I ran rigid-ion Morse calculations in LAMMPS for 10 crystals that contain oxygen, and the table gives the Poisson's ratio, transverse speed of sound and density that came out of them. The mean atomic mass is not a result of the calculations. It follows from the formula. Calculations of this kind do not show whether all of these crystals can be made, and some of them exist only on paper.

| crystal | structure | Poisson's ratio | transverse speed of sound (km/s) | density (g/cm³) | mean atomic mass (u) |
|---|---|---|---|---|---|
| MgZr2O5 | Cmcm | 0.314 | 3.993 | 4.309 | 36 |
| BaSr2O3 | Cmcm | 0.284 | 2.460 | 5.430 | 60 |
| MgZn3Si4O12 | C2 | 0.250 | 3.633 | 3.929 | 26 |
| MgSiO3 | R32 | 0.343 | 4.531 | 3.662 | 20 |
| Mn2SiO4 | spinel | 0.273 | 4.218 | 4.537 | 29 |
| MgZn5O6 | P3m1 | 0.381 | 2.666 | 5.289 | 37 |
| BaSrTiO4 | I4mm | 0.300 | 3.003 | 5.470 | 48 |
| BaSr2Zr2SnO9 | Cmmm | 0.260 | 4.071 | 5.891 | 51 |
| Li4Si3GeO10 | P1 | 0.272 | 3.854 | 2.663 | 19 |
| GeSn3O8 | C2/m | 0.267 | 4.294 | 6.831 | 46 |

I find the highest Poisson's ratio for MgZn5O6, 0.381, and the lowest for MgZn3Si4O12, 0.250. If I sort the crystals by Poisson's ratio, the densities show no clear pattern along the list.